Results for films with (001) faces that contain molybdenum: density of states near the Fermi level and work function

The following table holds calculated density of states near the Fermi level and work function for 9 films with (001) faces that contain molybdenum. The calculations used PBE and were run in VASP 6.6.1. The geometries come from an earlier relaxation with PBEsol.

```
crystal        crystal structure                    film  DOS within 0.2 eV of the Fermi level (states/eV per atom)  work function (eV)
W2Mo5(001)                  C2/m                  10.3 Å                                                       0.87               3.954
Mo(001)                      bcc                   7.8 Å                                                       1.38               3.962
Ta2MoSi6(001)               C222                  19.6 Å                                                       0.50               3.961
CrMoSi2(001)                P2_1                  14.1 Å                                                       0.83               4.115
MoGe2(001)                  Pnma                  17.1 Å                                                       0.31               3.907
Ni4Mo(001)                  I4/m                   3.5 Å                                                       1.34               4.868
FeMoSi2(001)                   –  9 Å, Mo at the surface                                                       0.90               3.840
WMo2(001)                   Fmmm                  13.3 Å                                                       0.77               4.536
AlMoB(001)                  Cmcm                   7.7 Å                                                       0.50               4.400
```

Of the crystals in the table, Mo(001) has the highest density of states near the Fermi level, 1.38 states/eV per atom, and MoGe2(001) the lowest density of states near the Fermi level, 0.31 states/eV per atom. No tendency connects the density of states near the Fermi level with the work function among these crystals.